Summary of mean nearest-neighbour distance and surface energy in films that contain oxygen

Here we give calculated mean nearest-neighbour distance and surface energy for 19 films that contain oxygen. All values come from PET-OMat-S runs in UPET.

| crystal | crystal structure | film | mean nearest-neighbour distance (Å) | surface energy (J/m²) |
|---|---|---|---|---|
| Gd2O3(0001) | R-3c | 10.1 Å | 2.22 | 1.13 |
| In2O3(0001) | R-3c | 9.8 Å | 2.10 | 1.05 |
| Mg2ZnO3(001) | Immm | 4.5 Å | 2.10 | 2.15 |
| Na2CuO2(010) | Immm | 6.8 Å | 2.09 | 0.55 |
| ZrHfO4(010) | Pc | 15.1 Å | 2.07 | 1.68 |
| HfO2(010) | P2_1/c | 7.8 Å | 2.02 | 2.45 |
| SrSb2O6(11-20) | P-31m | 5.4 Å | 1.99 | 0.97 |
| MgO(11-20) | wurtzite | 9.9 Å | 1.96 | 1.35 |
| Ta3WO8(010) | Cmmm | 7.1 Å | 1.95 | 0.85 |
| ZrTiO4(001) | P2/c | 7.6 Å | 1.94 | 0.96 |
| MgZn3O4(010) | Amm2 | 11.9 Å | 1.94 | 2.46 |
| Ti3O5(001) | Cmcm | 14.9 Å | 1.91 | 0.97 |
| ZnO(10-10) | wurtzite | 5.7 Å | 1.90 | 0.79 |
| TiO2(100) | C2/m | 11.7 Å | 1.85 | 0.69 |
| VO2(100) | P4_2/mnm | 4.5 Å | 1.84 | 1.01 |
| ZnWO4(001) | P2/c | 5.0 Å | 1.83 | 0.73 |
| VCrO4(110) | Cmcm | 4.6 Å | 1.82 | 0.43 |
| AlPO4(100) | I-4 | 5.1 Å | 1.58 | 0.54 |
| LiO2(001) | Pnnm | 6.6 Å | 1.57 | 0.33 |

- The highest surface energy in the table belongs to MgZn3O4(010) (2.46 J/m²), the lowest to LiO2(001) (0.33 J/m²).
- As the mean nearest-neighbour distance rises, the surface energy mostly rises too, though not in every case.
- Na2CuO2(010) runs against this trend: its mean nearest-neighbour distance is larger than that of VO2(100) (2.09 Å against 1.84 Å), yet its surface energy, at 0.55 J/m², is lower than the 1.01 J/m² of VO2(100).
- Another exception is In2O3(0001). Compared with MgZn3O4(010), it has a larger mean nearest-neighbour distance, 2.10 Å against 1.94 Å, yet a surface energy that is lower, 1.05 J/m² against 2.46 J/m².
- For Mg2ZnO3(001) and Na2CuO2(010), the mean nearest-neighbour distance barely differs (2.10 Å, 2.09 Å), while the surface energy does (2.15 J/m², 0.55 J/m²).
- Averaged over the 3 entries that contain magnesium, the surface energy is 1.99 J/m². For the rest it is 0.95 J/m².